The table gives calculated values of the maximum atomic spin moment and volume per atom for 15 crystals of space group Fmm2. The calculations were done in VASP 6.6.1 with PBE.

| crystal | max. spin moment of an atom (μB) | volume per atom (Å³) |
|---|---|---|
| FeNi2Sn7 | 1.1 | 20.56 |
| FePd3B2 | 2.6 | 11.40 |
| Zn10Fe2Co | 2.3 | 13.96 |
| FePt3B2 | 2.6 | 11.83 |
| Ti2W2C3N | 0.1 | 10.54 |
| Ba7Al2Fe2Si9 | 1.9 | 27.40 |
| Cr6Al8In8Ir7 | 2.9 | 17.57 |
| Zn9Cr3Tl | 2.8 | 15.61 |
| LuZn8Fe4 | 2.1 | 14.60 |
| Mg2Mn2As | 2.9 | 18.01 |
| Ba2Mn5C4 | 2.6 | 13.00 |
| Fe2Pd3Pt3 | 3.1 | 14.75 |
| MnIrRuSn7 | 2.2 | 21.36 |
| FeNi3B2 | 1.9 | 8.86 |
| Cd9Co2Ag2 | 1.6 | 19.50 |

The maximum atomic spin moment ranges from 0.1 μB for Ti2W2C3N up to 3.1 μB for Fe2Pd3Pt3. No clear tendency links the maximum atomic spin moment to the volume per atom in these results.